# Distance to the site's neighbours and change in volume per atom of point defects in crystals that contain cadmium from calculation

Here we gather the calculated distance to the site's neighbours and change in volume per atom of 10 point defects in crystals that contain cadmium. Every value was obtained with PET-OMat-S using UPET.

| crystal | crystal structure | defect | mean distance to neighbours (Å) | change in volume (%) |
|---|---|---|---|---|
| CdPtF6 | R-3 | Ga-doped, cell of 32 atoms | 1.9812 | -2.4 |
| CdSnO3 | R-3 | Sb-doped, cell of 40 atoms | 2.0406 | 0.2 |
| ZnCdO2 | P3m1 | 25% N, −2.4% biaxial strain in the (0001) plane | 2.1386 | 0.9 |
| MgGa4CdO8 | F-43m | 12.5% Sn | 2.1386 | 3.9 |
| CdNiS2 | P3m1 | 25% Ga | 2.3256 | -2.9 |
| ZnCd3Se2S2 | Pm | 16.7% In, +1.2% biaxial strain in the (001) plane | 2.6473 | 1.1 |
| Al2CdS4 | spinel | Bi-doped, cell of 28 atoms | 2.6540 | 2.5 |
| ZnCdTe2 | P3m1 | 11.1% Li, −0.5% biaxial strain in the (0001) plane | 2.7000 | -0.5 |
| CdS | rock salt | Zn-doped, cell of 32 atoms | 2.7070 | -0.3 |
| MgCd | P3m1 | 16.7% Li | 3.0886 | -1.6 |

Comparing the distance to the site's neighbours with the change in volume per atom across the table, we find no consistent pattern connecting them. Averaged over the 3 crystals that contain oxygen, the distance to the site's neighbours comes to 2.1059 Å. The remaining crystals give a mean of 2.5862 Å.